## Table of Fermi velocity and density of states near the Fermi level for crystals that contain hafnium

SIESTA 5.4.2 was used with PBEsol to calculate the Fermi velocity and density of states near the Fermi level of the 15 crystals that contain hafnium tabulated below. Structures were taken as relaxed with PBE prior to the calculations reported here. Unlike the other columns, the mean atomic mass comes straight from the composition and involves no calculation of the crystal.

| crystal | structure | mean Fermi velocity (×10⁵ m/s) | DOS within 0.2 eV of the Fermi level (states/eV per atom) | mean atomic mass (u) |
|---|---|---|---|---|
| HfNbCN | P3m1 | 4.76 | 0.2 | 74.35 |
| ZrHfCN | R3m | 8.49 | 0.2 | 73.93 |
| HfTiN2 | P-6m2 | 4.99 | 0.3 | 63.59 |
| HfTaC2 | R-3m | 7.46 | 0.3 | 95.87 |
| HfN | rock salt | 11.02 | 0.3 | 96.25 |
| HfTiCN | R3m | 6.55 | 0.3 | 63.09 |
| ZrHfCN | P3m1 | 5.05 | 0.3 | 73.93 |
| HfNbCN | R3m | 6.69 | 0.3 | 74.35 |
| HfSi | NiAs type | 4.66 | 0.3 | 103.29 |
| LiHfGa | P-6m2 | 3.58 | 0.6 | 85.05 |
| HfNbGe2 | R-3m | 3.97 | 0.6 | 104.16 |
| HfWSi2 | P4/mmm | 3.88 | 0.6 | 104.62 |
| HfCrC2 | R-3m | 2.96 | 0.6 | 63.63 |
| HfVGe2 | R-3m | 2.50 | 0.7 | 93.67 |
| HfNbSiC | R3m | 3.43 | 0.7 | 77.87 |

The values of Fermi velocity span from 2.50 ×10⁵ m/s (HfVGe2) up to 11.02 ×10⁵ m/s (HfN). Crystals with a higher Fermi velocity generally have a lower density of states near the Fermi level, although the pattern is not without exceptions. One counter-example is HfTaC2, whose Fermi velocity of 7.46 ×10⁵ m/s is higher than the 4.76 ×10⁵ m/s of HfNbCN (P3m1). Even so, its density of states near the Fermi level is higher, at 0.3 states/eV per atom compared with 0.2 states/eV per atom. Averaged over the 7 entries that contain nitrogen, the Fermi velocity is 6.79 ×10⁵ m/s, compared with 4.05 ×10⁵ m/s for the rest.